# Results for films with (110) faces that contain oxygen: mean nearest-neighbour distance, work function and density of states near the Fermi level

Calculated values of mean nearest-neighbour distance, work function and density of states near the Fermi level follow for 12 films with (110) faces that contain oxygen. Method: PBEsol. Program: Quantum ESPRESSO.

```
crystal         crystal structure                     film  mean nearest-neighbour distance (Å)  work function (eV)  DOS within 0.2 eV of the Fermi level (states/eV per atom)
Zr2CO(110)                 P4/mmm                    6.9 Å                               2.2399                 2.7                                                        0.4
LaO(110)                rock salt                    3.6 Å                               2.2386                 3.2                                                        2.0
Ba2LiOsO6(110)              Fm-3m                    8.6 Å                               2.0545                 4.2                                                        0.5
Nb4SbO5(110)                    –  10 Å, Sb at the surface                               2.0435                 4.2                                                        0.5
NbO(110)                    Pm-3m                    9.9 Å                               2.0124                 3.2                                                        0.6
TaNb4O5(110)                    –  10 Å, Ta at the surface                               2.0002                 3.5                                                        0.6
Ti3Se2O4(110)                   –   8 Å, Se at the surface                               1.9930                 4.4                                                        0.7
Nb4WO5(110)                     –   10 Å, W at the surface                               1.9921                 4.2                                                        0.6
NbVO4(110)                 I4_1md                    9.4 Å                               1.8956                 5.3                                                        0.4
TiTaO4(110)                I4_1md                    4.7 Å                               1.8902                 4.3                                                        0.5
RuO2(110)                    Pa-3                    5.1 Å                               1.8811                 4.9                                                        0.6
IrMoO5(110)                  Amm2                    6.8 Å                               1.7928                 6.4                                                        0.3
```

A larger mean nearest-neighbour distance tends to go with a smaller work function, though not in every case. Ba2LiOsO6(110) and NbO(110) are an exception. The mean nearest-neighbour distance of Ba2LiOsO6(110), 2.0545 Å, exceeds that of NbO(110), 2.0124 Å, yet the work function of Ba2LiOsO6(110) is larger: 4.2 eV against 3.2 eV. The same holds for Nb4SbO5(110) compared with TaNb4O5(110). The mean nearest-neighbour distance of Nb4SbO5(110), 2.0435 Å, is larger than the 2.0002 Å of TaNb4O5(110), yet its work function, 4.2 eV, is larger than 3.5 eV.